### Poisson's ratio, mean nearest-neighbour distance and Debye temperature of crystals that contain silicon

The Poisson's ratio, mean nearest-neighbour distance and Debye temperature of 12 crystals that contain silicon, calculated at the PET-OMat-S level with UPET 0.3.1, are listed in the table.

```json
[
  {"crystal": "CoNi4Si10", "structure": "I4/m", "Poisson's ratio": 0.36, "mean nearest-neighbour distance (Å)": 2.3288, "elastic Debye temperature (K)": 435},
  {"crystal": "Mn2HgSi", "structure": "P4/mmm", "Poisson's ratio": 0.34, "mean nearest-neighbour distance (Å)": 2.5472, "elastic Debye temperature (K)": 276},
  {"crystal": "NiPt3Si3Ge", "structure": "Pm", "Poisson's ratio": 0.33, "mean nearest-neighbour distance (Å)": 2.3967, "elastic Debye temperature (K)": 312},
  {"crystal": "Si3Sn3N8", "structure": "Pm", "Poisson's ratio": 0.31, "mean nearest-neighbour distance (Å)": 1.8270, "elastic Debye temperature (K)": 479},
  {"crystal": "Ru2SiGe", "structure": "P2_1", "Poisson's ratio": 0.31, "mean nearest-neighbour distance (Å)": 2.4186, "elastic Debye temperature (K)": 408},
  {"crystal": "SiC", "structure": "NiAs type", "Poisson's ratio": 0.27, "mean nearest-neighbour distance (Å)": 2.0397, "elastic Debye temperature (K)": 961},
  {"crystal": "Si5Ge6Pb", "structure": "P3m1", "Poisson's ratio": 0.25, "mean nearest-neighbour distance (Å)": 2.4510, "elastic Debye temperature (K)": 325},
  {"crystal": "HfTiV2Si4", "structure": "Pm", "Poisson's ratio": 0.25, "mean nearest-neighbour distance (Å)": 2.4798, "elastic Debye temperature (K)": 521},
  {"crystal": "BeCdSi2P4", "structure": "I-4", "Poisson's ratio": 0.25, "mean nearest-neighbour distance (Å)": 2.2767, "elastic Debye temperature (K)": 484},
  {"crystal": "Mg2SiGeN4", "structure": "P2_1", "Poisson's ratio": 0.25, "mean nearest-neighbour distance (Å)": 1.8641, "elastic Debye temperature (K)": 743},
  {"crystal": "FeSi2", "structure": "P4/mmm", "Poisson's ratio": 0.23, "mean nearest-neighbour distance (Å)": 2.3531, "elastic Debye temperature (K)": 677},
  {"crystal": "SiC4", "structure": "R-3m", "Poisson's ratio": 0.15, "mean nearest-neighbour distance (Å)": 1.6102, "elastic Debye temperature (K)": 1465}
]
```

Crystals with a higher Poisson's ratio tend to show a lower Debye temperature. This tendency is not followed by Si3Sn3N8 and Si5Ge6Pb. Although the Poisson's ratio of Si3Sn3N8 is higher (0.31 against 0.25), its Debye temperature of 479 K is higher than the 325 K of Si5Ge6Pb.

It should be kept in mind that such calculations do not show whether every one of these crystals can be made. Some of them exist only on paper.